The net spin moment per atom, volume per atom and formation energy shown here were obtained from PBE+U calculations in VASP 6.6.1 for 10 crystals of space group C2/m. The mean atomic mass followed from the formula and was therefore not one of the calculated results. It should be kept in mind that calculations of this kind cannot tell whether every one of these crystals can be made. Some have only been proposed on paper.

| crystal | net moment per atom (μB) | volume per atom (Å³) | mean atomic mass (u) | formation energy (eV/atom) |
|---|---|---|---|---|
| V4Ag2O11 | 0.000 | 12.62 | 35.03 | -1.97 |
| Ca2VFeO6 | 0.000 | 11.27 | 28.29 | -2.68 |
| KNiSO4 | 0.000 | 15.19 | 27.69 | -1.55 |
| NaLiNi2F7 | 0.182 | 12.30 | 25.48 | -2.44 |
| Li3Mn4NiO8 | 0.188 | 9.65 | 26.70 | -2.02 |
| K2TiFe3F12 | 0.222 | 16.74 | 28.98 | -3.03 |
| CsKCr4O9 | 0.533 | 14.22 | 34.93 | -2.00 |
| FeNi2Cu3O6 | 0.583 | 11.36 | 38.32 | -1.11 |
| Cr4InTlO9 | 0.733 | 12.01 | 44.74 | -1.85 |
| KGdPdO3 | 1.167 | 15.67 | 58.46 | -2.31 |

Within this set of crystals, volume per atom and mean atomic mass showed no clear connection. The largest volume per atom in the table was found for K2TiFe3F12, at 16.74 Å³, while the smallest volume per atom was that of Li3Mn4NiO8, at 9.65 Å³.